The table below collects the density of states near the Fermi level and distance to the site's neighbours for 10 point defects in crystals that contain sulfur, computed with r2SCAN in VASP 6.6.1.

| crystal | crystal structure | defect | DOS within 0.4 eV of the Fermi level (states/eV per atom) | mean distance to neighbours (Å) |
|---|---|---|---|---|
| Sc2SnS4 | P4/mmm | 25% N | 0.1 | 2.6003 |
| HfSnSe2S2 | – | 25% Cl, sheet | 0.2 | 2.7717 |
| Zr2CS | P6_3/mmc | 6.25% Hf | 0.2 | 2.2879 |
| NbSnS2 | P6_3/mmc | 6.25% O | 0.3 | 2.0853 |
| Cu3SbS4 | I-42m | 8.33% Zn | 0.3 | 2.3492 |
| Hf2TeSe2S | – | 25% Nb, sheet | 0.3 | 2.6561 |
| ReMoTe2S2 | Imm2 | 12.5% P | 0.5 | 2.3662 |
| Ti3NiS6 | R-3 | 16.7% Pt | 0.5 | 2.4507 |
| Co9S8 | Fm-3m | Cu-doped, cell of 34 atoms | 0.5 | 2.4290 |
| NiS2 | Pa-3 | 25% Sn | 0.7 | 2.7193 |

There is no obvious connection in this table between the distance to the site's neighbours of a crystal and its density of states near the Fermi level.